**Data set: degree of spin polarisation near the Fermi level and density of states near the Fermi level of crystals of space group P3m1**

The table below gives calculated degree of spin polarisation near the Fermi level and density of states near the Fermi level for 8 crystals of space group P3m1, obtained with PBE as implemented in CP2K. Before these calculations, all geometries had been optimised using PBE+D3(BJ). The column giving mean atomic mass is obtained from each formula and is not an outcome of the calculations. Calculations of this kind cannot tell whether every crystal listed here can be made. Some are known only as theoretical structures.

<table>
<tr><th>crystal</th><th>mean atomic mass (u)</th><th>degree of spin polarisation (%)</th><th>DOS within 0.2 eV of the Fermi level (states/eV per atom)</th></tr>
<tr><td>Re2Te3Se</td><td>139.0</td><td>23.96</td><td>0.890</td></tr>
<tr><td>TiPt2Te5Se</td><td>128.3</td><td>59.53</td><td>0.399</td></tr>
<tr><td>ReWTeSe3</td><td>122.4</td><td>28.74</td><td>0.479</td></tr>
<tr><td>Hf2VTe3Se3</td><td>114.2</td><td>49.89</td><td>0.433</td></tr>
<tr><td>VSn2Te3Se3</td><td>100.9</td><td>41.09</td><td>0.623</td></tr>
<tr><td>HfVPtSe6</td><td>99.8</td><td>65.10</td><td>0.326</td></tr>
<tr><td>Zr2VTe3Se3</td><td>94.8</td><td>44.72</td><td>0.467</td></tr>
<tr><td>Ti2VTe3Se3</td><td>85.2</td><td>28.73</td><td>0.501</td></tr>
</table>

The highest degree of spin polarisation near the Fermi level in the table belongs to HfVPtSe6 (65.10 %), and the lowest to Re2Te3Se (23.96 %). There is a broad tendency for a higher degree of spin polarisation near the Fermi level to go with a lower density of states near the Fermi level.

The trend does not hold for VSn2Te3Se3 and ReWTeSe3. Although VSn2Te3Se3 has the higher degree of spin polarisation near the Fermi level of the two (41.09 % versus 28.74 %), its density of states near the Fermi level of 0.623 states/eV per atom is higher than that of ReWTeSe3 (0.479 states/eV per atom). The entries Ti2VTe3Se3 28.73 %, Zr2VTe3Se3 44.72 %, Hf2VTe3Se3 49.89 % differ in a single element, taken from successive rows of one group. Going down the group, the degree of spin polarisation near the Fermi level increases each time.